**Computed effective electron mass and band gap of crystals that contain arsenic**

For 14 crystals that contain arsenic, the effective electron mass and band gap given below were computed with SIESTA at the AM05 level. The crystal structures entering these calculations had been optimized with PBEsol. The mean atomic mass listed in the table is derived from the composition rather than from the calculations.

| crystal | structure | electron mass (mₑ) | band gap (eV) | mean atomic mass (u) |
|---|---|---|---|---|
| Al3Ga3As5P | Cm | 0.13 | 1.4 | 58 |
| Al2Ga3InAsN5 | P3 | 0.17 | 1.4 | 44 |
| SiGeAs2O | Cc | 0.34 | 0.8 | 53 |
| CsKAs2F12 | P-1 | 0.93 | 5.2 | 34 |
| Al2InSb2As | I-4m2 | 0.06 | 0.5 | 81 |
| AgAsF4 | Pmn2_1 | 0.81 | 2.1 | 43 |
| KTlAs2F12 | P-1 | 0.95 | 4.7 | 39 |
| RbKY2Cd2As4 | Cm | 0.33 | 0.7 | 83 |
| Ba10As5Br4Cl | R-3m | 0.42 | 1.5 | 105 |
| GaIn2BAs4 | I-4 | 0.04 | 0.6 | 76 |
| KYCdAs2 | Cmc2_1 | 0.34 | 0.7 | 78 |
| Ag3AsO3 | R3c | 1.16 | 1.9 | 64 |
| Al2GaSb2As | I-4m2 | 0.07 | 0.5 | 74 |
| Al2Ga3InAs4N2 | Cm | 0.08 | 0.8 | 59 |

With some exceptions, the crystals with a larger band gap also show a larger effective electron mass. A counterexample is given by Al3Ga3As5P and KYCdAs2. With a band gap of 1.4 eV, Al3Ga3As5P exceeds KYCdAs2 (0.7 eV) in this respect, but its effective electron mass, 0.13 mₑ, is smaller than the 0.34 mₑ found for KYCdAs2. Another deviation is found for Al2Ga3InAsN5 relative to SiGeAs2O. Despite a larger band gap (1.4 eV versus 0.8 eV), Al2Ga3InAsN5 has an effective electron mass of 0.17 mₑ, which is smaller than the 0.34 mₑ obtained for SiGeAs2O. The effective electron mass ranges from 0.04 mₑ for GaIn2BAs4 to 1.16 mₑ for Ag3AsO3. Calculations at the AM05 level generally yield band gaps that are smaller than the experimental values.